The table lists mean nearest-neighbour distance, surface energy, density of states near the Fermi level and work function for 7 films with (100) faces that contain germanium. I calculated every value with PBE, running GPAW 26.7.0.

```
crystal	crystal structure	film	mean nearest-neighbour distance (Å)	surface energy (J/m²)	DOS within 0.2 eV of the Fermi level (states/eV per atom)	work function (eV)
Si3Ge2C(100)	I-4m2	5.5 Å	2.18	0.949	0.440	4.93
MnGaGe(100)	P4/nmm	7.9 Å	2.51	1.081	0.524	4.53
MoSiGe(100)	Cmmm	9.3 Å	2.57	1.843	0.571	4.25
Ni2SiGe(100)	P2_1	4.7 Å	2.35	0.662	0.405	4.55
PtGe2(100)	Pnnm	14.6 Å	2.50	1.383	0.435	4.74
ZnAuGe2(100)	Pmn2_1	4.0 Å	2.56	0.515	0.480	4.15
LaPt2SiGe(100)	P4/nmm	4.4 Å	2.56	1.144	0.748	4.08
```

Of all the crystals here, LaPt2SiGe(100) has the highest density of states near the Fermi level (0.748 states/eV per atom) and Ni2SiGe(100) the lowest (0.405 states/eV per atom). On the whole, the density of states near the Fermi level rises with the mean nearest-neighbour distance in this table. MoSiGe(100) and LaPt2SiGe(100) go the other way. The mean nearest-neighbour distance is 2.57 Å for MoSiGe(100) and 2.56 Å for LaPt2SiGe(100), so larger for MoSiGe(100), but the density of states near the Fermi level of MoSiGe(100) is lower, 0.571 states/eV per atom against 0.748 states/eV per atom.